This table reports calculated electron affinity, band gap and ionisation energy for 16 films with (010) faces. All values come from revPBE calculations performed in SIESTA. The geometries were taken from an earlier relaxation with PBEsol.

```
crystal             crystal structure             film  electron affinity (eV)  band gap (eV)  ionisation energy (eV)
HfTiO4(010)                  P2_12_12           10.2 Å                     3.5            2.9                     6.5
Li2TiO3(010)                     C2/c           12.8 Å                     4.2            1.9                     6.2
CsPbI3(010)                      Pnma            7.1 Å                     3.1            2.6                     5.7
La2MgTiO6(010)                 P2_1/c            8.4 Å                     2.5            3.0                     5.6
Na2MnCl4(010)                    Pbam           17.6 Å                     3.0            2.1                     5.1
Al2GaIn3As3P3(010)                 Cm           18.4 Å                     3.9            1.2                     5.0
AlGaInAs3(010)                     Cm            8.2 Å                     3.7            1.2                     4.9
Na2LiN3O6(010)                   Imm2           15.4 Å                     2.6            2.2                     4.8
Si4GeC3(010)                       Cm            8.0 Å                     4.1            0.6                     4.6
Pb5Te3Se2(010)                   C2/m            9.5 Å                     3.5            0.9                     4.4
Si3Ge(010)                         Cc  6.7 Å, H-capped                     3.5            0.6                     4.2
Ge2Sb2Te5(010)                     Cm            6.0 Å                     3.6            0.5                     4.1
Ag2Te(010)                     P2_1/c            4.4 Å                     3.5            0.5                     4.0
Ca2CuO3(010)                     Immm            7.6 Å                     3.0            0.6                     3.6
ScAlN2(010)                      C2/m            7.6 Å                     2.7            0.7                     3.4
YSc2AlN4(010)                      Cm            6.3 Å                     1.6            1.7                     3.2
```

A positive relation between band gap and ionisation energy is apparent. Crystals whose band gap is larger generally have a higher ionisation energy, though not in every case. One departure from the trend concerns YSc2AlN4(010) and Si4GeC3(010). With 1.7 eV against 0.6 eV, YSc2AlN4(010) has the larger band gap, but its ionisation energy (3.2 eV) is lower than that of Si4GeC3(010) (4.6 eV). Another departure is seen for ScAlN2(010) relative to Ge2Sb2Te5(010), where a larger band gap of 0.7 eV, against 0.5 eV, is accompanied by an ionisation energy that is lower (3.4 eV as opposed to 4.1 eV for Ge2Sb2Te5(010)). Of the crystals in the table, 3 contain titanium. Their band gap averages 2.6 eV, against 1.2 eV for the others.